For 7 crystals of space group Cmmm, net spin moment per atom and mean nearest-neighbour distance were calculated with PBEsol, using the unnamed code. The results are tabulated below. Unlike the other columns, mean atomic mass is fixed by the formula.

```
crystal   mean atomic mass (u)  net moment per atom (μB)  mean nearest-neighbour distance (Å)
VWO4                      49.8                     0.270                                1.937
Co3Pt                     93.0                     1.355                                2.548
MgFeF4                    26.0                     0.667                                1.996
CuBiF4                    58.1                     0.014                                2.096
AlFe2B2                   32.1                     0.473                                1.995
FeSbO4                    40.3                     0.000                                1.994
Fe6Co5Ni                  57.4                     2.137                                2.418
```

A larger mean nearest-neighbour distance generally goes with a larger net spin moment per atom, though not in every case. Compare CuBiF4 and AlFe2B2: mean nearest-neighbour distance is 2.096 Å and 1.995 Å, net spin moment per atom is 0.014 μB and 0.473 μB. So CuBiF4 has the larger mean nearest-neighbour distance but the smaller net spin moment per atom. Mean nearest-neighbour distance ranges from 1.937 Å for VWO4 to 2.548 Å for Co3Pt.